The values in the table were obtained from r2SCAN calculations in VASP 6.6.1 and cover the maximum gap near the Fermi level, change in volume per atom and distance to the site's neighbours of 13 point defects in crystals that contain iron.

| crystal | crystal structure | defect | max. gap near the Fermi level (eV) | change in volume (%) | mean distance to neighbours (Å) |
|---|---|---|---|---|---|
| ScFeBi2O6 | R3 | 16.7% Cl | 1.600 | 21.58 | 2.90 |
| BiFeO3 | R3c | Ta-doped, cell of 40 atoms | 1.474 | -0.30 | 2.03 |
| AlFeBi2O6 | R3 | Sn-doped, cell of 40 atoms | 1.366 | -1.03 | 2.17 |
| FeSbO4 | Cmmm | Cl-doped, cell of 24 atoms | 1.141 | 6.68 | 2.38 |
| LiLa2FeO6 | R-3 | Mn-doped, cell of 40 atoms | 1.074 | 0.22 | 1.86 |
| FeS2 | Pnnm | As-doped, cell of 24 atoms | 0.851 | 1.25 | 2.31 |
| NbFeSb | half-Heusler | Pb-doped, cell of 24 atoms | 0.698 | 0.77 | 2.62 |
| LaFe2BiO6 | R3 | Pb-doped, cell of 30 atoms | 0.684 | 6.16 | 2.27 |
| NbFeP | half-Heusler | 12.5% Te | 0.624 | 3.08 | 2.47 |
| Na4FeO4 | P-1 | 6.25% Mg | 0.585 | -1.12 | 2.10 |
| FeF3 | R-3c | O-doped, cell of 32 atoms | 0.566 | -0.52 | 1.79 |
| NaFeO2 | C2/m | Ag-doped, cell of 32 atoms | 0.521 | 1.53 | 2.42 |
| FeSi | P2_13 | Ru-doped, cell of 32 atoms | 0.275 | 1.56 | 2.57 |

Crystals with a larger distance to the site's neighbours mostly had a larger change in volume per atom as well. Against this tendency, Pb-doped NbFeSb had a larger distance to the site's neighbours than Pb-doped LaFe2BiO6 (2.62 Å against 2.27 Å) but a change in volume per atom that was smaller (0.77 % against 6.16 %). The change in volume per atom ranged from -1.12 % for Na4FeO4 with 6.25% Mg to 21.58 % for ScFeBi2O6 with 16.7% Cl, so these two crystals had the smallest and the largest change in volume per atom in the set.